Crystals of space group I4_1/a: band gap and formation energy

For 11 crystals of space group I4_1/a, the band gap and formation energy were calculated at the PBE level in GPAW 26.7.0. The results are tabulated below.

| crystal | band gap (eV) | formation energy (eV/atom) |
|---|---|---|
| ZrCo2H4 | 0.00 | −0.21 |
| HfV2H4 | 0.00 | −0.31 |
| ZrV2H4 | 0.00 | −0.34 |
| ZrNb2H4 | 0.00 | −0.34 |
| HfSnS4 | 0.23 | −0.83 |
| BiAsO4 | 2.65 | −1.24 |
| BaTeO4 | 2.66 | −1.75 |
| TaBiO4 | 3.37 | −2.15 |
| NbAlO4 | 2.93 | −2.73 |
| CaZnF4 | 5.12 | −3.09 |
| ZrHfO4 | 4.32 | −3.41 |

The formation energy ranged from −3.41 eV/atom for ZrHfO4 to −0.21 eV/atom for ZrCo2H4. As a rule, where the formation energy was higher, the band gap was smaller. Against the tendency, TaBiO4 shows a higher formation energy than NbAlO4 (−2.15 eV/atom vs. −2.73 eV/atom), while its band gap is larger (3.37 eV vs. 2.93 eV). The mean formation energy was −0.30 eV/atom among the 4 crystals that contain hydrogen and −2.17 eV/atom among the rest.

Band gaps calculated with PBE were usually smaller than measured ones.